Calculated Poisson's ratio, bulk modulus, Young's modulus and elastic constant C11 of crystals of space group F-43m

The table lists the Poisson's ratio, bulk modulus, Young's modulus and elastic constant C11 of 10 crystals of space group F-43m, calculated with PET-OMat-S in UPET.

| crystal | Poisson's ratio | bulk modulus (GPa) | Young's modulus (GPa) | C11 (GPa) |
|---|---|---|---|---|
| GdMgHgPt | 0.472 | 75.76 | 12.83 | 96.20 |
| TiGeO4 | 0.397 | 97.55 | 60.33 | 115.71 |
| AlNiCu2 | 0.395 | 150.19 | 94.57 | 151.90 |
| NbNi4Sn | 0.378 | 177.57 | 130.05 | 219.49 |
| TiCoPtMo | 0.370 | 195.41 | 152.11 | 234.53 |
| Ni4GeS8 | 0.357 | 58.95 | 50.58 | 90.84 |
| TaReW2 | 0.293 | 283.46 | 352.73 | 483.81 |
| CsRbSnBr6 | 0.289 | 7.67 | 9.72 | 11.41 |
| TaCo4W | 0.282 | 232.01 | 304.04 | 368.18 |
| Li2ZnGe | 0.225 | 50.26 | 83.01 | 73.30 |

No clear trend connects the Poisson's ratio with the Young's modulus here. GdMgHgPt has the highest Poisson's ratio, at 0.472. Li2ZnGe has the lowest, at 0.225.